## The work function and density of states near the Fermi level of films with (11-20) faces, calculated

For 14 films with (11-20) faces, the table shows work function and density of states near the Fermi level. These are results of r2SCAN+rVV10 calculations run in VASP. Relaxation of the structures was done first, with PBEsol.

| crystal | crystal structure | film | work function (eV) | DOS within 0.2 eV of the Fermi level (states/eV per atom) |
|---|---|---|---|---|
| FePdSi4(11-20) | R-3m | 7.5 Å | 4.88 | 0.5 |
| PdTe(11-20) | – | 10 Å, Pd at the surface | 4.74 | 0.6 |
| CoNi(11-20) | R-3m | 6.1 Å | 4.47 | 0.9 |
| RuMoN2(11-20) | P6_3/mmc | 5.7 Å | 4.42 | 0.6 |
| WMoN2(11-20) | P-6m2 | 4.3 Å | 4.36 | 0.6 |
| AlAgAu(11-20) | R3m | 5.9 Å | 4.36 | 0.3 |
| Si6SnC(11-20) | R3m | 11.2 Å | 4.27 | 0.2 |
| TaSnS2(11-20) | P6_3/mmc | 6.6 Å | 4.26 | 0.3 |
| ZrTi2WC4(11-20) | R-3m | 4.7 Å | 4.00 | 0.5 |
| TiTaAlSi(11-20) | – | 7 Å, Al at the surface | 3.77 | 0.8 |
| CaSi2(11-20) | R-3m | 5.8 Å | 3.74 | 0.4 |
| TiMoC(11-20) | P3m1 | 4.5 Å | 3.59 | 0.7 |
| Zr2InC(11-20) | P6_3/mmc | 6.7 Å | 3.30 | 0.7 |
| Ca2N(11-20) | R-3m | 5.3 Å | 2.44 | 0.6 |

Knowing the density of states near the Fermi level of a crystal in this table says little about its work function. Of the crystals listed, FePdSi4(11-20) has the largest work function (4.88 eV). The smallest belongs to Ca2N(11-20) (2.44 eV).